### Computed surface energy, ionisation energy and band gap for films that contain phosphorus

This table gives calculated values, not measured ones: the surface energy, ionisation energy and band gap of 11 films that contain phosphorus, obtained with PBEsol in Quantum ESPRESSO 7.5.

| crystal | crystal structure | film | surface energy (J/m²) | ionisation energy (eV) | band gap (eV) |
|---|---|---|---|---|---|
| AlPO4(100) | I-4 | 7.6 Å | 1.1 | 8.413 | 3.7 |
| Al6SbAsP4(010) | Cm | 17.9 Å | 1.0 | 5.094 | 0.5 |
| Al4InAs2P3(100) | Imm2 | 6.0 Å | 0.9 | 5.306 | 0.2 |
| GaP(10-10) | wurtzite | 13.3 Å | 0.8 | 5.212 | 1.2 |
| AlIn2SbP2(010) | Imm2 | 8.5 Å | 0.6 | 4.669 | 0.5 |
| Al4SbAs2P(11-20) | R3m | 4.1 Å | 0.6 | 5.594 | 1.8 |
| Al2In3As2P3(010) | Cm | 4.1 Å | 0.6 | 5.501 | 1.8 |
| Ga4InAs2P3(11-20) | R3m | 4.0 Å | 0.6 | 5.412 | 1.7 |
| Al2Ga2P3Cl3(100) | C2 | 5.1 Å | 0.5 | 5.310 | 1.2 |
| Ga2InSbP2(11-20) | P3m1 | 4.1 Å | 0.4 | 5.349 | 1.6 |
| CdGeP2(11-20) | R3m | 4.0 Å | 0.4 | 5.641 | 1.3 |

AlPO4(100) has the highest ionisation energy in the table, at 8.413 eV, and AlIn2SbP2(010) the lowest, at 4.669 eV. A larger band gap tends to go with a higher ionisation energy in this table. Al2In3As2P3(010) departs from this tendency: its band gap is larger than that of CdGeP2(11-20) (1.8 eV against 1.3 eV), yet its ionisation energy is lower (5.501 eV against 5.641 eV).